**Results for crystals of space group Cmmm: shear modulus, longitudinal speed of sound and maximum zone-centre phonon frequency without LO shift**

Runs with SevenNet-0 in SevenNet 0.13.0 give the shear modulus, longitudinal speed of sound and maximum zone-centre phonon frequency without LO shift of 10 crystals of space group Cmmm shown below.

| crystal | shear modulus (GPa) | longitudinal speed of sound (km/s) | max. phonon at Γ, no LO shift (cm⁻¹) |
|---|---|---|---|
| Co3IrSi8 | 15 | 5.498 | 380 |
| MnCo2Pd5 | 36 | 4.084 | 213 |
| Fe3Ni2Pt | 53 | 4.551 | 234 |
| Nb3VO8 | 56 | 7.068 | 630 |
| Fe2NiPt | 58 | 3.960 | 223 |
| IrRuO4 | 59 | 5.986 | 634 |
| Fe7CoPt8 | 59 | 4.224 | 191 |
| YTaO4 | 63 | 6.060 | 771 |
| Fe2Ni2Pt3Rh | 73 | 4.366 | 223 |
| Te2SO9 | 98 | 7.430 | 850 |

At the top in maximum zone-centre phonon frequency without LO shift stands Te2SO9 with 850 cm⁻¹, at the bottom Fe7CoPt8 with 191 cm⁻¹. A higher maximum zone-centre phonon frequency without LO shift mostly goes with a higher longitudinal speed of sound.

Exceptions exist, among them Fe2NiPt and Fe7CoPt8. The maximum zone-centre phonon frequency without LO shift of Fe2NiPt is higher (223 cm⁻¹ versus 191 cm⁻¹), while its longitudinal speed of sound is lower (3.960 km/s versus 4.224 km/s). Splitting the table gives a mean maximum zone-centre phonon frequency without LO shift of 721 cm⁻¹ for the 4 crystals that contain oxygen and 244 cm⁻¹ for the rest.